### Comparing crystals that contain germanium by bulk modulus and band gap

For 6 crystals that contain germanium, the table gives the bulk modulus and band gap as calculated with r2SCAN+rVV10. The calculations were run in the unnamed plane-wave code. Unlike the other columns, the mean atomic mass needs no calculation, since it is fixed by the formula alone.

| crystal | bulk modulus (GPa) | band gap (eV) | mean atomic mass (u) |
|---|---|---|---|
| GeTe (Pnma) | 25.14 | 0.363 | 100 |
| GeSe (Pnma) | 28.27 | 1.023 | 76 |
| GeS (Pnma) | 29.89 | 1.270 | 52 |
| HfZnGe2O5 (P3m1) | 55.43 | 0.287 | 52 |
| SiGe (zinc blende) | 86.41 | 0.724 | 50 |
| ZrGe3O8 (Cmmm) | 241.54 | 2.697 | 36 |

Of the crystals in the table, ZrGe3O8 has the highest bulk modulus, at 241.54 GPa, and GeTe has the lowest, at 25.14 GPa. As a general tendency, the bulk modulus and the mean atomic mass move in opposite directions: crystals whose bulk modulus is higher usually have a lower mean atomic mass. The series GeS 29.89 GPa, GeSe 28.27 GPa, GeTe 25.14 GPa differs only in one element, taken further down the same group each time. Along it, the bulk modulus decreases at every step.